Crystals of space group Pmm2 that contain phosphorus compared by formation energy, minimum optical phonon frequency, maximum zone-centre phonon frequency without LO shift and lattice parameter a

This table holds formation energy, minimum optical phonon frequency, maximum zone-centre phonon frequency without LO shift and lattice parameter a for 14 crystals of space group Pmm2 that contain phosphorus. The values come from PET-OMat-S calculations in UPET 0.3.1.

| crystal | formation energy (eV/atom) | min. optical phonon at Γ (cm⁻¹) | max. phonon at Γ, no LO shift (cm⁻¹) | a (Å) |
|---|---|---|---|---|
| ZnSnSbP | −0.08 | 57.8 | 275 | 4.2988 |
| In6AsP5 | −0.23 | 45.3 | 320 | 4.2387 |
| GaInBiP | −0.05 | 45.0 | 276 | 4.1756 |
| YAlAsP | −0.69 | 74.3 | 348 | 4.1213 |
| Ga3InSbP3 | −0.26 | 51.3 | 345 | 4.0266 |
| GaSbAsP | 0.11 | 63.4 | 290 | 3.9622 |
| Al3Ga3As2P4 | −0.48 | 60.3 | 444 | 3.9494 |
| ZnSiSbP | −0.05 | 76.2 | 389 | 3.9348 |
| Na4Fe4As3P | −0.33 | 92.9 | 367 | 3.9097 |
| GaAuAsP | −0.04 | 60.1 | 327 | 3.7868 |
| InBAsP | 0.13 | 85.0 | 579 | 3.5028 |
| Cu3BiP | 0.13 | 54.5 | 363 | 3.4025 |
| Ta3VP4 | −0.86 | 115.2 | 415 | 3.2710 |
| VRe3P4 | −0.39 | 88.9 | 471 | 3.2238 |

The largest lattice parameter a belongs to ZnSnSbP, the smallest to VRe3P4. The maximum zone-centre phonon frequency without LO shift tends to be lower where the lattice parameter a is larger. Compare Al3Ga3As2P4 and Cu3BiP: the lattice parameter a is 3.9494 Å against 3.4025 Å, the maximum zone-centre phonon frequency without LO shift 444 cm⁻¹ against 363 cm⁻¹, so Al3Ga3As2P4 combines a larger lattice parameter a with a maximum zone-centre phonon frequency without LO shift that is higher. The maximum zone-centre phonon frequency without LO shift of GaSbAsP is 290 cm⁻¹, that of Al3Ga3As2P4 444 cm⁻¹, although their lattice parameter a is nearly the same (3.9622 Å against 3.9494 Å).

Some of these crystals exist only on paper, and calculations of this kind cannot show whether all of them can be made.